This table covers 9 crystals of two elements. For each, the elastic constant C44, formation energy, Young's modulus and elastic constant C11 were computed with LDA. SIESTA 5.4.2 was used.

```json
[
  {"crystal": "HfIr2 (cubic Laves)", "C44 (GPa)": 179.5, "formation energy (eV/atom)": -0.6880, "Young's modulus (GPa)": 395, "C11 (GPa)": 471},
  {"crystal": "BP (zinc blende)", "C44 (GPa)": 188.0, "formation energy (eV/atom)": -0.4677, "Young's modulus (GPa)": 367, "C11 (GPa)": 341},
  {"crystal": "WO3 (P6/mmm)", "C44 (GPa)": 60.2, "formation energy (eV/atom)": -2.5128, "Young's modulus (GPa)": 300, "C11 (GPa)": 405},
  {"crystal": "CoGe (P2_13)", "C44 (GPa)": 102.8, "formation energy (eV/atom)": -0.2919, "Young's modulus (GPa)": 244, "C11 (GPa)": 306},
  {"crystal": "NiPd3 (Cu3Au type)", "C44 (GPa)": 102.4, "formation energy (eV/atom)": 0.0487, "Young's modulus (GPa)": 195, "C11 (GPa)": 287},
  {"crystal": "In2Pd (antifluorite)", "C44 (GPa)": 29.1, "formation energy (eV/atom)": -0.3909, "Young's modulus (GPa)": 77, "C11 (GPa)": 132},
  {"crystal": "Ga2Pd (antifluorite)", "C44 (GPa)": 24.1, "formation energy (eV/atom)": -0.4131, "Young's modulus (GPa)": 53, "C11 (GPa)": 132},
  {"crystal": "InTe (P6_3/mmc)", "C44 (GPa)": 10.5, "formation energy (eV/atom)": -0.1691, "Young's modulus (GPa)": 38, "C11 (GPa)": 59},
  {"crystal": "PdS (NiAs type)", "C44 (GPa)": 9.9, "formation energy (eV/atom)": -0.3827, "Young's modulus (GPa)": 27, "C11 (GPa)": 170}
]
```

Of all entries, the elastic constant C44 of BP is highest (188.0 GPa). That of PdS is lowest (9.9 GPa). On the whole, the elastic constant C44 is higher in crystals whose Young's modulus is higher. The trend is not without exceptions. One exception is HfIr2 compared with BP: HfIr2 has the higher Young's modulus of the two (395 GPa against 367 GPa), yet its elastic constant C44 is lower (179.5 GPa against 188.0 GPa). If only the 4 crystals that contain palladium are taken, the mean elastic constant C44 is 41.4 GPa. For the others, the mean is 108.2 GPa.